**Calculated longitudinal speed of sound and Poisson's ratio of crystals of space group Imm2**

The table below lists the longitudinal speed of sound and Poisson's ratio of 21 crystals of space group Imm2, as calculated with PET-OMat-S in UPET.

| crystal | longitudinal speed of sound (km/s) | Poisson's ratio |
|---|---|---|
| MgCdHg3Te5 | 2.844 | 0.32 |
| Cd4HgTe5 | 2.945 | 0.33 |
| ZnCdHgTe3 | 3.037 | 0.31 |
| Ge5SnPb4 | 3.177 | 0.26 |
| Ga2InSb3 | 3.689 | 0.26 |
| La2Pt2SiGe | 3.720 | 0.39 |
| Al2In3Sb3As2 | 4.004 | 0.28 |
| AlGa4Sb5 | 4.127 | 0.24 |
| Ga2InAs3 | 4.320 | 0.26 |
| Si4GeSn5 | 4.558 | 0.23 |
| MnFeNi2 | 4.617 | -0.02 |
| Fe2CoNi | 4.906 | 0.37 |
| NiCuRh | 5.268 | 0.34 |
| Ga2InP3 | 5.386 | 0.26 |
| TaNbAs2 | 5.400 | 0.27 |
| FeCoNi | 5.500 | 0.32 |
| Ga2MoB2 | 5.584 | 0.35 |
| TiWO4 | 5.806 | 0.40 |
| Li3Co4Ni2Ge3 | 5.838 | 0.27 |
| TaNb2CN2 | 6.961 | 0.28 |
| Al7As2P3N2 | 7.309 | 0.27 |

No clear relation between the longitudinal speed of sound and the Poisson's ratio is seen in this table. Of the crystals listed, TiWO4 has the highest Poisson's ratio, at 0.40, and MnFeNi2 the lowest, at -0.02.